**Table of band gaps for crystals that contain sulfur**

For 9 crystals that contain sulfur, the band gaps were calculated in SIESTA 5.4.2 with WC, and the table collects the results. The structures had been relaxed beforehand with PBEsol. The mean atomic mass came from the formula, not from the calculations.

```
crystal	mean atomic mass (u)	band gap (eV)
Ta4FeS8 (F-43m)	79.7	0.000
HfVS4 (P2_1/m)	59.6	0.000
HfTiS4 (P2_1/m)	59.1	0.504
Sr2RuS2O2 (I4/mmm)	53.2	0.000
Sr2MnS4 (I4/mmm)	51.2	0.000
ZnS (NiAs type)	48.7	0.463
CrCuS2 (R3m)	44.9	0.294
CsSO2F (Pnma)	43.2	4.639
Mg2Zn3S5 (R3m)	40.5	2.519
```

As a tendency, crystals with a higher mean atomic mass showed a smaller band gap. HfTiS4 and Sr2MnS4 went against this. HfTiS4 had the higher mean atomic mass, 59.1 u against 51.2 u, but its band gap, 0.504 eV, was larger than the 0.000 eV of Sr2MnS4.